## Fermi velocity, lattice parameter a and density across crystals of the CsCl type

For 10 crystals of the CsCl type we have calculated the Fermi velocity, lattice parameter a and density with RPBE, and the runs were done in GPAW. The results are tabulated below. As is usual with RPBE, volumes are likely slightly overestimated and densities slightly underestimated.

| crystal | mean Fermi velocity (×10⁵ m/s) | a (Å) | density (g/cm³) |
|---|---|---|---|
| HfRu | 6.592 | 3.27 | 13.31 |
| ScPt | 6.893 | 3.33 | 10.83 |
| ScGa | 4.161 | 3.39 | 4.88 |
| HfPt | 5.972 | 3.36 | 16.42 |
| GaCo | 2.576 | 2.91 | 8.64 |
| ZrRu | 6.376 | 3.29 | 9.00 |
| AlNi | 7.148 | 2.92 | 5.74 |
| CuIr | 3.353 | 3.00 | 15.70 |
| TiRu | 6.884 | 3.10 | 8.30 |
| ScRu | 4.842 | 3.24 | 7.15 |

- Fermi velocity runs from 2.576 ×10⁵ m/s for GaCo up to 7.148 ×10⁵ m/s for AlNi.
- In this table there is no clear relation between density and Fermi velocity.
- Replacing one element by its heavier neighbour in the same group does not shift the Fermi velocity consistently one way, as TiRu 6.884 ×10⁵ m/s, ZrRu 6.376 ×10⁵ m/s, HfRu 6.592 ×10⁵ m/s shows.